Below are the lattice parameter a, effective hole mass and band gap of 10 crystals of space group P3m1 that contain iodine, all calculated with LDA using SIESTA. Measured band gaps are usually larger than those calculated with LDA.

| crystal | a (Å) | hole mass (mₑ) | band gap (eV) |
|---|---|---|---|
| Be2SbI | 4.005 | 0.38 | 0.643 |
| Cu2AuI3 | 4.190 | 0.39 | 0.647 |
| Ag2ICl | 4.370 | 0.47 | 0.835 |
| Zn2PI | 4.001 | 0.25 | 0.890 |
| Mg2PI | 4.289 | 0.44 | 1.187 |
| Be2AsI | 3.766 | 0.42 | 1.300 |
| Li3Ag3I5Br | 4.155 | 0.68 | 1.336 |
| Be2PI | 3.675 | 0.50 | 1.364 |
| Ca2PI | 4.241 | 1.07 | 1.886 |
| Li4I3Cl | 4.417 | 0.80 | 4.234 |

Crystals with a larger band gap mostly have a larger effective hole mass as well. The tendency does not hold for Zn2PI and Cu2AuI3. With 0.890 eV against 0.647 eV, Zn2PI has the larger band gap, but its effective hole mass, 0.25 mₑ, is smaller than that of Cu2AuI3, 0.39 mₑ. The same kind of exception appears when I compare Be2AsI with Ag2ICl. The band gap of Be2AsI is 1.300 eV and that of Ag2ICl is 0.835 eV, so Be2AsI has the larger band gap. Even so, the effective hole mass of Be2AsI (0.42 mₑ) is smaller than that of Ag2ICl (0.47 mₑ). In this set, Li4I3Cl has the largest band gap and Be2SbI the smallest band gap, with values of 4.234 eV and 0.643 eV. Along Be2PI 1.364 eV, Be2AsI 1.300 eV, Be2SbI 0.643 eV, where one element moves down its group, the band gap falls step by step.